Crystals of space group Pmmm that contain nickel compared by net spin moment per atom, lattice parameter a and lattice parameter b

For 9 crystals of space group Pmmm that contain nickel, the net spin moment per atom, lattice parameter a and lattice parameter b were calculated with r2SCAN, using the unnamed plane-wave code, and the results are collected in the following table.

\begin{tabular}{lrrr}
\hline
crystal & net moment per atom (μB) & a (Å) & b (Å) \\
\hline
CoNiPd4Sn2 & 0.20 & 3.9228 & 3.9242 \\
MnZnNiRh & 1.14 & 3.0411 & 4.0917 \\
MnGaNiRh & 1.19 & 3.2438 & 3.9536 \\
MnAlNiRh & 1.20 & 3.0548 & 4.0559 \\
MnInNiRh & 1.21 & 3.3825 & 4.1479 \\
MnFeNi3Pd3 & 1.30 & 3.6846 & 3.7369 \\
Fe3Ni8Pt & 1.32 & 3.5763 & 3.5719 \\
Fe3CoNi8 & 1.39 & 3.5018 & 3.5396 \\
Fe2Co3Ni2Pt & 1.63 & 3.5851 & 3.6342 \\
\hline
\end{tabular}

Within this set, the largest net spin moment per atom belongs to Fe2Co3Ni2Pt (1.63 μB), while the smallest net spin moment per atom is found for CoNiPd4Sn2 (0.20 μB). As a rule, though with some exceptions, the crystals with a larger net spin moment per atom are those with a smaller lattice parameter b. MnInNiRh departs from this trend. Its net spin moment per atom is larger than that of CoNiPd4Sn2 (1.21 μB against 0.20 μB), yet its lattice parameter b is larger (4.1479 Å against 3.9242 Å). A mean net spin moment per atom of 1.41 μB is found for the 4 crystals that contain iron, as against 0.99 μB for the rest of the table.